**How crystals that contain antimony compare: formation energy and volume per atom**

VASP was used to compute the formation energy and volume per atom of 9 crystals that contain antimony with r2SCAN. The table collects the results.

| crystal | structure | formation energy (eV/atom) | volume per atom (Å³) |
|---|---|---|---|
| SnSb | zinc blende | 0.240 | 39.9 |
| Cd2Sn2Bi3Sb | C2 | 0.013 | 37.3 |
| BaZnGeSb2 | P-6m2 | -0.367 | 34.0 |
| BiSb | P4/mmm | 0.080 | 32.1 |
| Rb2Mg2SbP | P4mm | -0.725 | 30.4 |
| InSb | Cmcm | -0.064 | 28.8 |
| Ga3In2SbAs3N3 | P31m | -0.052 | 19.3 |
| SbO2 | P4_2/mnm | -1.301 | 13.5 |
| MgSb2O6 | Cmmm | -1.955 | 11.3 |

SnSb has the largest volume per atom in the table, at 39.9 Å³. MgSb2O6 has the smallest, at 11.3 Å³. As a rule, the formation energy goes up with the volume per atom. It is a tendency, not a law. BaZnGeSb2 and Ga3In2SbAs3N3 go against the trend. The volume per atom is 34.0 Å³ for BaZnGeSb2 and 19.3 Å³ for Ga3In2SbAs3N3. But the formation energy is -0.367 eV/atom for BaZnGeSb2 and -0.052 eV/atom for Ga3In2SbAs3N3, so it is lower for BaZnGeSb2.